For 15 crystals of three elements, the table gives the formation energy, density of states near the Fermi level, mean nearest-neighbour distance and density. These values come from calculations with r2SCAN-L, carried out in VASP.

```
crystal,structure,formation energy (eV/atom),DOS within 0.2 eV of the Fermi level (states/eV per atom),mean nearest-neighbour distance (Å),density (g/cm³)
Co6PdRu,Pmm2,0.139,1.0,2.46,9.82
TiTa2Mo3,P4/mmm,-0.122,1.2,2.78,11.68
Ta2VMo3,P4/mmm,-0.141,0.8,2.74,12.07
TiCu4Ir,F-43m,-0.169,0.8,2.51,10.78
Y3Mg2Zn,P-3m1,-0.185,1.1,3.17,4.15
Ti2TaGe6,C222,-0.267,0.3,2.67,8.23
Ti2AlW,P4/mmm,-0.295,0.6,2.74,7.90
NiPdSi2,Pmc2_1,-0.394,0.3,2.34,6.78
Al4Ni3Ag,Cmmm,-0.472,0.3,2.54,6.31
ZrV3C4,Pm-3m,-0.501,0.6,2.16,6.01
NbVC2,R-3m,-0.574,0.5,2.15,6.85
TaNbN,P4/nmm,-0.783,0.6,2.25,12.07
TiNbC2,R-3m,-0.863,0.3,2.20,6.37
SrCuO2,P4/mmm,-1.898,0.2,2.13,5.71
CaMnO2,P4/mmm,-2.436,0.2,2.07,4.40
```

There is a tendency here: where the mean nearest-neighbour distance is larger, the formation energy is mostly higher as well. One exception is Ti2AlW compared with Co6PdRu. Although the mean nearest-neighbour distance of Ti2AlW is larger, at 2.74 Å against 2.46 Å, its formation energy of -0.295 eV/atom is lower than the 0.139 eV/atom of Co6PdRu. Of all the crystals listed, Y3Mg2Zn has the largest mean nearest-neighbour distance (3.17 Å) and CaMnO2 the smallest (2.07 Å).